Films with (11-20) faces: mean nearest-neighbour distance and surface energy

The table below lists the mean nearest-neighbour distance and surface energy of 12 films with (11-20) faces. I calculated all values with PET-OMAD-S+D3(BJ) in UPET.

```
crystal            crystal structure   film  mean nearest-neighbour distance (Å)  surface energy (J/m²)
Ga2InAs2P(11-20)                P3m1  6.1 Å                                 2.41                   0.89
AlGaInN3(11-20)                 P3m1  8.1 Å                                 1.91                   2.00
Cd2PI(11-20)                    P3m1  6.5 Å                                 2.55                   0.49
NaNbSe2(11-20)              P6_3/mmc  7.0 Å                                 2.59                   1.50
Cd2SeS(11-20)                    R3m  6.3 Å                                 2.49                   0.62
AlGa2As2P(11-20)                P3m1  7.9 Å                                 2.38                   1.02
Zn2SeS(11-20)                   P3m1  5.8 Å                                 2.29                   0.68
GaInN2(11-20)                   R-3m  6.3 Å                                 2.02                   1.99
Hg5Te2Se2S(11-20)                R3m  4.4 Å                                 2.59                   0.33
AlB2P3(11-20)                   P3m1  6.8 Å                                 1.98                   1.50
ZnSiN2(11-20)                    R3m  6.1 Å                                 1.74                   1.66
Cd5SeS4(11-20)                   R3m  8.3 Å                                 2.47                   0.62
```

- As a rule, where the surface energy is higher, the mean nearest-neighbour distance is smaller.
- Not every pair fits. The mean nearest-neighbour distance of NaNbSe2(11-20) is larger than that of Zn2SeS(11-20) (2.59 Å against 2.29 Å), although the surface energy of NaNbSe2(11-20) is higher (1.50 J/m² against 0.68 J/m²).
- I split the table into the 3 crystals that contain nitrogen and the remaining ones. Their mean surface energies are 1.88 J/m² and 0.85 J/m².
- The highest surface energy in the table belongs to AlGaInN3(11-20) (2.00 J/m²), the lowest to Hg5Te2Se2S(11-20) (0.33 J/m²).